**Results for Poisson's ratio and Young's modulus of crystals of space group Pm that contain sulfur**

For 9 crystals of space group Pm that contain sulfur, the Poisson's ratio and Young's modulus were calculated with PET-OMat-S+D3(BJ) using UPET, and the values are given below.

| crystal | Poisson's ratio | Young's modulus (GPa) |
|---|---|---|
| Cd3Hg3Te4S2 | 0.37 | 35 |
| GeSnSe2S2 | 0.30 | 47 |
| W3MoTe2Se3S3 | 0.25 | 81 |
| TaReS4 | 0.23 | 107 |
| Sb2TeSeS | 0.28 | 47 |
| Hf2TeSeS2 | 0.20 | 60 |
| WMoSe2S2 | 0.25 | 93 |
| PtSnSe2S2 | 0.26 | 75 |
| Sr2Al3InS8 | 0.25 | 60 |

- Where the Young's modulus is higher, the Poisson's ratio is mostly lower.
- One exception is given by WMoSe2S2, whose Young's modulus (93 GPa) is higher than that of Hf2TeSeS2 (60 GPa) while its Poisson's ratio (0.25) is higher than that of Hf2TeSeS2 (0.20).
- For TaReS4 a Young's modulus of 107 GPa was obtained, the highest in the set, and for Cd3Hg3Te4S2 one of 35 GPa, the lowest.

These calculations do not establish that all of the crystals can be made. Some of them exist only on paper.